## Crystals of space group Cmmm: formation energy and minimum optical phonon frequency

For 11 crystals of space group Cmmm, the formation energy and minimum optical phonon frequency were calculated with the unnamed plane-wave code at the PBEsol level and are given in the table.

| crystal | formation energy (eV/atom) | min. optical phonon at Γ (cm⁻¹) |
|---|---|---|
| LaSc2F9 | −3.936 | −159 |
| RbKAl2Cl8 | −1.678 | −58 |
| TiNbCr2O8 | −2.460 | −56 |
| Al3Au5 | −0.296 | −39 |
| Pd2Ru3Si3Ge2 | −0.393 | 23 |
| Zr3GeO8 | −2.966 | 60 |
| ZrTiN | −1.398 | 75 |
| In3CoNi2 | −0.123 | 79 |
| ThTiB4 | −0.734 | 129 |
| TaW | −0.064 | 140 |
| TaNbMo4 | −0.142 | 163 |

Crystals with a higher minimum optical phonon frequency mostly also have a higher formation energy. The trend is broken by ZrTiN and Al3Au5. With 75 cm⁻¹, ZrTiN has a higher minimum optical phonon frequency than Al3Au5 with −39 cm⁻¹, but the formation energy of ZrTiN (−1.398 eV/atom) is lower than that of Al3Au5 (−0.296 eV/atom). The minimum optical phonon frequency is highest for TaNbMo4 (163 cm⁻¹) and lowest for LaSc2F9 (−159 cm⁻¹). A negative number in the column of phonon frequencies stands for an imaginary frequency. Such a frequency means that this form of the structure is not stable.